Data for crystals that contain silicon: band gaps

The table below lists the band gaps of 10 crystals that contain silicon, as I calculated them with HSE06 in VASP. The crystal structures come from an earlier relaxation with PBEsol. Unlike the other columns, the mean atomic mass comes from the formula, not from the calculations.

| crystal | mean atomic mass (u) | band gap (eV) |
|---|---|---|
| NaLiSi4N6 (Cm) | 19 | 6.1 |
| TiSi2N4 (R3m) | 23 | 2.9 |
| Si3GeO8 (R3m) | 24 | 6.6 |
| ZrSi2O6 (C222) | 27 | 6.7 |
| HfSiGe2O8 (P3m1) | 40 | 5.1 |
| Lu2TaNbSi4O16 (P-4m2) | 41 | 4.4 |
| Hf3SiSe8 (C2/m) | 100 | 0.0 |
| Li2SiO3 (Cmc2_1) | 15 | 7.1 |
| Si3SnC4 (P3m1) | 31 | 1.9 |
| Si2P2S (Cmc2_1) | 30 | 2.1 |

Where the mean atomic mass is higher, the band gap tends to be smaller. One deviation concerns ZrSi2O6 and NaLiSi4N6: with 27 u against 19 u, ZrSi2O6 has the higher mean atomic mass, yet its band gap, 6.7 eV, is larger than the 6.1 eV of NaLiSi4N6.

No crystal here has a band gap above that of Li2SiO3 (7.1 eV) or below that of Hf3SiSe8 (0.0 eV). A mean band gap of 6.0 eV is found for the 5 crystals that contain oxygen, against 2.6 eV for the remaining ones.